## Calculated net spin moments per atom of crystals of space group Amm2

For 8 crystals of space group Amm2, the net spin moments per atom were calculated with r2SCAN using VASP 6.6.1. The results are given below. The mean atomic mass in the table is taken from the chemical formula, not from the calculations.

| crystal | mean atomic mass (u) | net moment per atom (μB) |
|---|---|---|
| CoPd3Ge2 | 87.24 | 0.346 |
| La2TiFeO6 | 47.75 | 0.400 |
| CoNi2Pd3 | 82.60 | 0.783 |
| V2Co4Si3Ge | 49.45 | 0.543 |
| InCuSn2O6 | 51.18 | 0.011 |
| NaHf2FeO6 | 53.18 | 0.500 |
| TaVFe2O8 | 39.30 | 0.833 |
| Co5W | 79.75 | 1.239 |

In these data, the mean atomic mass gives no clear indication of the net spin moment per atom. Of the crystals listed, Co5W has the largest net spin moment per atom (1.239 μB) and InCuSn2O6 the smallest net spin moment per atom (0.011 μB).